**Density of states near the Fermi level and distance to the site's neighbours: values for point defects in crystals that contain lead**

Calculations with PBEsol in VASP supplied the density of states near the Fermi level and distance to the site's neighbours shown below for 9 point defects in crystals that contain lead.

| crystal | crystal structure | defect | DOS within 0.4 eV of the Fermi level (states/eV per atom) | mean distance to neighbours (Å) |
|---|---|---|---|---|
| Si4PbC5 | P3m1 | 5% B | 0.08 | 1.95 |
| Si5Pb | P3m1 | Al-doped, cell of 24 atoms | 0.12 | 2.41 |
| SiGe2Pb | R3m | Ga-doped, cell of 28 atoms | 0.17 | 2.50 |
| ZrTaPb2O6 | P4/mmm | 4.17% N | 0.34 | 2.02 |
| NaPb3 | Cu3Au type | 16.7% In | 0.44 | 3.41 |
| Mg4PbAs2P2 | P4/mmm | Si-doped, cell of 36 atoms | 0.45 | 3.13 |
| CaPbBi2 | P4/mmm | 25% Ag | 0.47 | 3.38 |
| Ba5Al5Pb | P-6m2 | Ga-doped, cell of 33 atoms | 0.50 | 2.68 |
| Sc5Pb3 | P6_3/mcm | Sb-doped, cell of 32 atoms | 0.79 | 3.14 |

The distance to the site's neighbours ranges from 1.95 Å for Si4PbC5 with 5% B to 3.41 Å for NaPb3 with 16.7% In. Crystals with a larger distance to the site's neighbours tend to have a higher density of states near the Fermi level as well, although the relation is not strict. One exception is NaPb3 with 16.7% In: its distance to the site's neighbours of 3.41 Å is larger than the 2.68 Å of Ga-doped Ba5Al5Pb, but its density of states near the Fermi level, 0.44 states/eV per atom, is lower than that of Ga-doped Ba5Al5Pb, 0.50 states/eV per atom. Averaged over the 3 crystals that contain silicon, the distance to the site's neighbours is 2.29 Å. The remaining crystals average 2.96 Å.